**Data for sheets that contain selenium: band gap and interlayer binding energy**

The table below lists the band gap and interlayer binding energy of 8 sheets that contain selenium, as I calculated them with PBE+D3(BJ) in GPAW.

```
crystal                           form  band gap (eV)  binding energy of the two layers (J/m²)
GeSeS           turned 180°, Se over S          0.000                                    0.215
MoTeSe         turned 180°, Se over Te          0.766                                    0.374
VTeSe    turned 180°, Se over a hollow          0.000                                    0.593
WTeSe           turned 180°, Te over W          0.849                                    0.600
WSeS            turned 180°, Se over S          1.089                                    0.379
In2TeSe        turned 180°, Se over In          0.862                                    0.298
NbSe2             parallel, Se over Se          0.000                                    0.398
TaSeS              parallel, Se over S          0.000                                    0.377
```

I see no clear relation between the interlayer binding energy and the band gap in this table.